The table below lists maximum gap near the Fermi level and substitution energy for 8 point defects in crystals that contain copper, all calculated with r2SCAN in the unnamed code.

\begin{tabular}{lrrrr}
\hline
crystal & crystal structure & defect & max. gap near the Fermi level (eV) & substitution energy (eV) \\
\hline
CdCu2SiS4 & Pmn2\_1 & Se-doped, cell of 32 atoms & 1.379 & 0.42 \\
Cu3PSe4 & Pmn2\_1 & Pd-doped, cell of 32 atoms & 0.312 & 0.62 \\
ZnCuAgSnSe4 & I-4 & Ge-doped, cell of 32 atoms & 0.353 & 0.44 \\
Cu2ZnSnSe4 & I-42m & Au-doped, cell of 32 atoms & 0.346 & 0.84 \\
CuAg2PSe4 & I-4 & Si-doped, cell of 40 atoms & 0.680 & -1.03 \\
CuInS2 & I-42d & Se-doped, cell of 32 atoms & 0.615 & 2.46 \\
ZnCu2SiSe4 & I-4 & Au-doped, cell of 32 atoms & 0.939 & 1.94 \\
MgCu2GeTe4 & I-42m & Cd-doped, cell of 32 atoms & 0.506 & -0.08 \\
\hline
\end{tabular}

The substitution energy runs from -1.03 eV for Si-doped CuAg2PSe4 up to 2.46 eV for Se-doped CuInS2. There is no obvious pattern linking the substitution energy to the maximum gap near the Fermi level in these results.